These are my PET-OMat-S results from UPET for 10 films with (110) faces, listing the surface energy and mean nearest-neighbour distance of each.

| crystal | crystal structure | film | surface energy (J/m²) | mean nearest-neighbour distance (Å) |
|---|---|---|---|---|
| MnFe2Co(110) | P4mm | 7.9 Å | 2.4 | 2.407 |
| SiO2(110) | I-42d | 7.1 Å | 1.9 | 1.590 |
| InP(110) | zinc blende | 16.9 Å | 0.6 | 2.564 |
| MnCoB4(110) | Pmm2 | 7.1 Å | 2.1 | 1.806 |
| AlIr(110) | CsCl type | 6.3 Å | 1.9 | 2.574 |
| LaB6(110) | Pm-3m | 11.7 Å | 2.4 | 1.867 |
| RuGe(110) | CsCl type | 4.3 Å | 1.3 | 2.594 |
| Pb5TeS4(110) | I4/m | 13.4 Å | 0.2 | 2.807 |
| SrCaN(110) | P2/m | 12.6 Å | 0.4 | 2.423 |
| NaCl(110) | rock salt | 5.9 Å | 0.3 | 2.785 |

I see a tendency for a higher surface energy to come with a smaller mean nearest-neighbour distance, with a few entries that don't follow it. One case that doesn't fit is MnFe2Co(110) compared with SiO2(110). The surface energy of MnFe2Co(110) is 2.4 J/m² and that of SiO2(110) is 1.9 J/m², but the mean nearest-neighbour distance of MnFe2Co(110) (2.407 Å) is larger than the 1.590 Å of SiO2(110). Of all the entries, Pb5TeS4(110) comes out with the largest mean nearest-neighbour distance (2.807 Å), while the smallest mean nearest-neighbour distance belongs to SiO2(110) (1.590 Å).